Calculated minimum direct gap and mean nearest-neighbour distance for crystals that contain indium

Using VASP with r2SCAN+D4, we computed the minimum direct gap and mean nearest-neighbour distance of 13 crystals that contain indium. The table gives the values.

```
crystal     structure  minimum direct gap (eV)  mean nearest-neighbour distance (Å)
NaInBr4          P3m1                      0.2                               2.8670
InTe            P-6m2                      0.8                               2.8169
GaInAg2Te4       Fmm2                      0.2                               2.6963
Al2GaInSb4      P-4m2                      0.9                               2.6850
InSe             C2/m                      1.7                               2.6804
InAs         wurtzite                      0.2                               2.6341
In2AsP           P3m1                      0.6                               2.5740
InP          wurtzite                      1.2                               2.5464
Ga2InAs3       P6_3mc                      0.3                               2.4764
Al5InAs5P          Cm                      1.9                               2.4418
AlInP2         Pmn2_1                      1.9                               2.3987
InSb2BrO4      P4/mmm                      2.0                               2.3160
InHO2          Pmn2_1                      2.6                               1.4289
```

As a tendency, a larger mean nearest-neighbour distance went with a smaller minimum direct gap in this table. The trend did not hold for InTe and InAs: InTe had the larger mean nearest-neighbour distance (2.8169 Å, against 2.6341 Å for InAs), but its minimum direct gap, 0.8 eV, was larger than that of InAs, 0.2 eV. InSe and InAs were close in mean nearest-neighbour distance, at 2.6804 Å and 2.6341 Å, yet far apart in minimum direct gap, at 1.7 eV and 0.2 eV.